Record of band gaps for crystals that contain potassium

For 6 crystals that contain potassium, the band gaps were calculated with PW91 using FLEUR MaX-R8.1. The results are tabulated below. Before these runs, the structures had been relaxed using LDA. The column for mean atomic mass came from the chemical formula alone, not from any calculation.

| crystal | structure | mean atomic mass (u) | band gap (eV) |
|---|---|---|---|
| KScO2 | R-3m | 29.01 | 3.71 |
| K2O | antifluorite | 31.40 | 2.22 |
| K2S | antifluorite | 36.75 | 2.61 |
| K2Se | antifluorite | 52.39 | 2.35 |
| KMgSb | P4/nmm | 61.72 | 1.36 |
| K2PtBr6 | Fm-3m | 83.63 | 0.87 |

Of the crystals in the table, KScO2 had the largest band gap (3.71 eV) and K2PtBr6 the smallest band gap (0.87 eV). The table showed a tendency for the band gap to be smaller in crystals whose mean atomic mass was higher.

K2S and K2O were one exception. Although K2S had the higher mean atomic mass (36.75 u, against 31.40 u for K2O), its band gap of 2.61 eV was larger than the 2.22 eV of K2O. Series: K2O 2.22 eV, K2S 2.61 eV, K2Se 2.35 eV. Down the group, the band gap neither rose nor fell all the way.